The table lists the lattice parameter a and density of states near the Fermi level of 8 crystals of space group Fm-3m that contain magnesium, calculated with PBE in GPAW.

| crystal | a (Å) | DOS within 0.2 eV of the Fermi level (states/eV per atom) |
|---|---|---|
| Ba2MgIrO6 | 8.16 | 0.3 |
| Ca3Mg | 8.33 | 1.2 |
| Li3Mg | 6.87 | 0.5 |
| LiMg3 | 7.02 | 0.3 |
| Mg2ScTaS6 | 9.71 | 0.4 |
| LaMg3 | 7.50 | 0.5 |
| MgIrPb2O6 | 7.99 | 0.6 |
| Sr2MgIrO6 | 7.94 | 0.7 |

The largest lattice parameter a was found for Mg2ScTaS6, at 9.71 Å. The smallest lattice parameter a belonged to Li3Mg, at 6.87 Å. In these results, density of states near the Fermi level and lattice parameter a did not appear to be related in any clear way.